# Worked example: maximum atomic spin moment and density of states near the Fermi level of crystals that contain cobalt

The table below lists the calculated maximum atomic spin moment and density of states near the Fermi level of 10 crystals that contain cobalt, obtained with rev-vdW-DF2 in VASP 6.6.1. Before these calculations, all structures were relaxed with a different method, PBEsol.

```
crystal	max. spin moment of an atom (μB)	DOS within 0.2 eV of the Fermi level (states/eV per atom)
Co7Rh (Fmmm)	1.685	1.3
NbCoAgRu (Pmmm)	0.748	0.7
CoNiPtRu (Pmmm)	1.246	1.7
Co2Cu (P2/m)	1.603	1.1
Co7Pd (Fmmm)	1.662	1.1
Co4Pd (I4/mmm)	1.706	1.1
AlCoCuRu (P4mm)	0.970	1.2
CoNiCuPt (Pmmm)	1.735	1.4
Co7Ir (Fmmm)	1.601	1.5
YCo5 (P6/mmm)	1.429	1.6
```

Of all entries, CoNiCuPt shows the largest maximum atomic spin moment (1.735 μB), while NbCoAgRu shows the smallest (0.748 μB). No clear connection between maximum atomic spin moment and density of states near the Fermi level can be read from these values. Splitting the table helps. For the 3 crystals that contain ruthenium, the mean maximum atomic spin moment is 0.988 μB, and for the remaining ones it is 1.632 μB.